For 14 films with (11-20) faces I calculated the band gap and surface energy with PBE, using the unnamed code. The results are in the table.

| crystal | crystal structure | film | band gap (eV) | surface energy (J/m²) |
|---|---|---|---|---|
| HfTaNb2N4(11-20) | P3m1 | 4.5 Å | 0.000 | 2.349 |
| HfTiSbP(11-20) | P6_3mc | 7.5 Å | 0.000 | 1.488 |
| Y2O3(11-20) | P-3m1 | 7.3 Å | 2.728 | 1.339 |
| In2CO(11-20) | R3m | 5.5 Å | 0.000 | 0.938 |
| GeSn4C3(11-20) | R3m | 7.5 Å | 0.391 | 0.887 |
| AlGaIn2P4(11-20) | P3m1 | 8.1 Å | 1.776 | 0.543 |
| EuGdO2(11-20) | R3m | 5.7 Å | 0.000 | 0.539 |
| In3AsP2(11-20) | P3m1 | 4.3 Å | 1.731 | 0.420 |
| AlGaBAs3(11-20) | P3m1 | 3.8 Å | 1.611 | 0.369 |
| GaInSbAs(11-20) | R3m | 8.8 Å | 0.721 | 0.284 |
| In2SbP(11-20) | P3m1 | 17.8 Å | 0.223 | 0.271 |
| Ba2N(11-20) | R-3m | 4.0 Å | 0.000 | 0.150 |
| ScSb3Te2Se(11-20) | R3m | 10.4 Å | 0.000 | 0.143 |
| Sn4PbTe2S3(11-20) | R3m | 8.6 Å | 0.964 | 0.142 |

There is no clear tendency linking band gap and surface energy among these entries. The surface energy ranges from 0.142 J/m² for Sn4PbTe2S3(11-20) to 2.349 J/m² for HfTaNb2N4(11-20).